**Table of work function and net spin moment per atom for films with (111) faces**

We calculate the work function and net spin moment per atom of 18 films with (111) faces with PBE, using GPAW, and collect the results in the table below.

| crystal | crystal structure | film | work function (eV) | net moment per atom (μB) |
|---|---|---|---|---|
| Fe(111) | bcc | 7.3 Å | 3.884 | 2.524 |
| Fe4Ni(111) | – | 8 Å, Ni at the surface | 4.423 | 2.238 |
| Fe3Pt(111) | – | 9 Å, Fe at the surface | 4.831 | 2.202 |
| Fe2Au(111) | – | 7 Å, Fe at the surface | 4.397 | 2.031 |
| Fe3Ge(111) | Cu3Au type | 6.3 Å | 4.699 | 1.688 |
| Co(111) | fcc | 14.2 Å | 5.014 | 1.661 |
| Fe2Ni3(111) | – | 10 Å, Fe at the surface | 5.057 | 1.414 |
| Co5Ni2(111) | – | 14 Å, Ni at the surface | 4.887 | 1.373 |
| FeNi2(111) | – | 12 Å, Fe at the surface | 5.067 | 1.295 |
| Co5Pt2(111) | – | 14 Å, Pt at the surface | 5.242 | 1.276 |
| FeNi6Pt(111) | – | 8 Å, Fe at the surface | 5.020 | 0.930 |
| Ti2In5(111) | – | 8 Å, Ti at the surface | 3.631 | 0.580 |
| Ni2Pt3(111) | – | 12 Å, Ni at the surface | 4.851 | 0.532 |
| MnBe3B2(111) | – | 11 Å, Mn at the surface | 3.834 | 0.495 |
| AlFeCu6(111) | – | 8 Å, Fe at the surface | 4.787 | 0.395 |
| Ni2MoSi3(111) | – | 13 Å, Mo at the surface | 3.968 | 0.387 |
| CeB6(111) | Pm-3m | 7.1 Å | 4.136 | 0.075 |
| Au7Mo2(111) | – | 9 Å, Mo at the surface | 5.083 | 0.066 |

- The work function is largest for Co5Pt2(111), at 5.242 eV, and smallest for Ti2In5(111), at 3.631 eV.
- In this table the work function does not follow the net spin moment per atom in any clear way.
- Split the table into the 3 crystals that contain cobalt and the rest. The mean work function is 5.048 eV in the first group and 4.511 eV in the second.